## Phonon-limited resistivity at 300 K and elastic constant C33 in a set of crystals of space group P3m1

What follows is a table of 13 crystals of space group P3m1 with their phonon-limited resistivity at 300 K and elastic constant C33. None of the values is measured. All were calculated at the PBEsol level using the unnamed code. It should be said that such calculations cannot tell us whether each of these crystals can actually be made. Some are known only on paper.

```
crystal,resistivity from phonons at 300 K (μΩ cm),C33 (GPa)
HfAl2W3C2,28,338
Ga2InAsN2,40,212
TaWMoN3,53,741
NbVCO,35,550
TaNb2CN2,19,826
Zr3HfAl2C2,18,243
CuAgIrRu,13,332
TaWMoP3,18,490
TaNbN,14,447
V3Ga2WC2,19,325
TaWC,11,549
In3NiCu,7,213
ZrTa3Al2C2,22,315
```

The phonon-limited resistivity at 300 K spans from 7 μΩ cm for In3NiCu up to 53 μΩ cm for TaWMoN3. In this set, the phonon-limited resistivity at 300 K does not follow the elastic constant C33 in any recognisable way.